**Densities of states near the Fermi level in a set of crystals of four elements**

For 19 crystals of four elements, the densities of states near the Fermi level were calculated with rev-vdW-DF2, using CP2K, and the results are collected in the following table. The geometries entering these calculations come from an earlier relaxation with r2SCAN. The mean atomic mass is included for reference. It is derived from the formula, not from the calculations.

```
crystal,structure,DOS within 0.2 eV of the Fermi level (states/eV per atom),mean atomic mass (u)
MgScInC,P-6m2,0.531,49
HfNbSiC,R3m,0.723,78
LaCeCd3Pb3,P-4m2,1.299,155
HfTiCN,I-4m2,0.303,63
CoPt3Si3Ge,Pm,0.290,100
HfTiNb2Si4,Pm,0.490,66
MgZrInC,P-6m2,0.322,61
ZrTi2WSi4,Pmm2,0.565,60
Ti3NbMoN5,I4mm,0.485,40
LiAg3Pd2H4,Amm2,0.129,55
Ti2PdPtSi4,Pm,0.421,64
Hf2TiCN2,P3m1,0.300,74
HfVCN,I-4m2,0.441,64
Ti2W2SiGe,P4mm,0.676,94
TaNb2VN4,P3m1,0.138,59
AlIrWMo,Pmmm,0.479,125
ZrTi3NbN5,I4mm,0.386,40
TiTaNb2N4,P3m1,0.350,59
ZrPdTe2S2,P2/m,0.312,86
```

For this set, the density of states near the Fermi level and the mean atomic mass appear to be unrelated.